I computed band gap, mean nearest-neighbour distance and lattice parameter b for 19 crystals of space group P2_1/c that contain oxygen with PBE, using GPAW 26.7.0. The results are in the table. The mean atomic mass follows from the formula alone.

```
crystal    band gap (eV)  mean nearest-neighbour distance (Å)  b (Å)  mean atomic mass (u)
GeSe2O6            3.598                               1.7633   6.97                    36
HfSiO4             3.078                               1.8467   4.61                    45
TiO2               2.333                               1.9169   4.91                    27
Ge2O3              1.804                               1.9259   4.96                    39
VO2                0.000                               1.9431   4.84                    28
ScNbO4             2.262                               1.9969   5.05                    34
NbNO               1.647                               2.0092   5.05                    41
NbInO4             2.365                               2.0110   5.06                    45
YNbO4              2.165                               2.0160   4.99                    41
NbVO4              0.000                               2.0182   4.97                    35
NbWO4              0.000                               2.0311   5.05                    57
TaNO               1.926                               2.0393   5.07                    70
Sr2ZnWO6           3.102                               2.0765   5.68                    52
ZrSnO4             2.786                               2.0896   5.18                    46
ZrO2               3.666                               2.0897   5.23                    41
Sn2O3              1.249                               2.1007   5.46                    57
ZrHfO4             3.693                               2.1058   4.89                    56
Sr2ZrHfO6          3.849                               2.1915   5.82                    54
Pb2O3              1.074                               2.2063   5.74                    92
```

Where the mean atomic mass is higher, the mean nearest-neighbour distance is mostly larger as well. HfSiO4 and NbVO4 go against this. HfSiO4 has the higher mean atomic mass (45 u against 35 u), yet its mean nearest-neighbour distance is smaller: 1.8467 Å against 2.0182 Å. Pb2O3 has the largest mean nearest-neighbour distance in the table, 2.2063 Å. GeSe2O6 has the smallest, 1.7633 Å.

With PBE, calculated band gaps usually come out smaller than measured.